**Point defects in crystals that contain sulfur: computed defect formation energy and outward shift of the neighbours**

The table below lists the defect formation energy and outward shift of the neighbours of 10 point defects in crystals that contain sulfur, calculated with SevenNet-0 in SevenNet 0.13.0.

```
crystal     crystal structure                                                                                defect  defect formation energy (eV)  mean outward shift of neighbours (Å)
SnPb2S3                 P-3m1                                                          Sn vacancy, cell of 23 atoms                           1.0                                   0.1
AlTlSeS                   R3m                                                   Tl-on-Al antisite, cell of 28 atoms                           2.5                                   0.3
CoSbS                  Pmn2_1                                                    S-on-Sb antisite, cell of 24 atoms                           0.1                                  −0.2
Zn5HgTeS5                P3m1                                             S vacancy (site 1 of 5), cell of 35 atoms                           3.9                                  −0.1
GeS2                        –                                             Ge-on-S antisite, sheet, cell of 36 atoms                           1.6                                   0.1
ZnHgSeS                   R3m                                                          Se vacancy, cell of 27 atoms                           2.0                                  −0.4
CsLiSO4                  P6_3                                                           S vacancy, cell of 27 atoms                          14.0                                  −0.2
SnPb5Te4S2                 Pm                                      S-on-Te antisite (site 1 of 4), cell of 24 atoms                          −0.1                                  −0.1
AlGaCu2S4                 I-4  Cu vacancy (site 1 of 2), +2.25% biaxial strain in the (001) plane, cell of 31 atoms                           0.3                                   0.0
Ni3S4                   Fd-3m                                                    Ni-on-S antisite, cell of 28 atoms                           2.5                                   0.2
```

The lowest defect formation energy is obtained for the S-on-Te antisite in SnPb5Te4S2 (−0.1 eV) and the highest defect formation energy for the S vacancy in CsLiSO4 (14.0 eV). The values of outward shift of the neighbours show no clear dependence on defect formation energy here. The defects are neutral, and their energies refer to atoms exchanged with the pure elements.